Calculated minimum optical phonon frequency, density of states near the Fermi level and Fermi velocity for crystals of four elements

This entry covers 6 crystals of four elements. Their minimum optical phonon frequency, density of states near the Fermi level and Fermi velocity come from PBEsol calculations run in SIESTA. The mean atomic mass in the table is not a calculated result. It follows directly from the formula.

| crystal | mean atomic mass (u) | min. optical phonon at Γ (cm⁻¹) | DOS within 0.2 eV of the Fermi level (states/eV per atom) | mean Fermi velocity (×10⁵ m/s) |
|---|---|---|---|---|
| NiPdPtRu (Pmmm) | 115.3 | 139 | 1.509 | 2.852 |
| AlNiCuAg (F-43m) | 64.3 | 148 | 0.414 | 8.143 |
| ZrInFeCo (F-43m) | 80.2 | 200 | 0.349 | 2.158 |
| TiInFeCo (F-43m) | 69.4 | 231 | 0.323 | 2.159 |
| ZnCdTeSe (R3m) | 96.1 | 35 | 0.290 | 5.375 |
| LiInPtSn (F-43m) | 108.9 | 98 | 0.275 | 8.428 |

The minimum optical phonon frequency mostly falls as the Fermi velocity rises. It does not hold for AlNiCuAg and NiPdPtRu. Here the crystal with the higher Fermi velocity, AlNiCuAg (8.143 ×10⁵ m/s against 2.852 ×10⁵ m/s), is also the one whose minimum optical phonon frequency is higher (148 cm⁻¹ against 139 cm⁻¹). Of all the crystals listed, TiInFeCo comes out with the highest minimum optical phonon frequency (231 cm⁻¹), while ZnCdTeSe has the lowest (35 cm⁻¹). Averaged over the 3 crystals that contain indium, the minimum optical phonon frequency is 176 cm⁻¹. For the rest it is 107 cm⁻¹.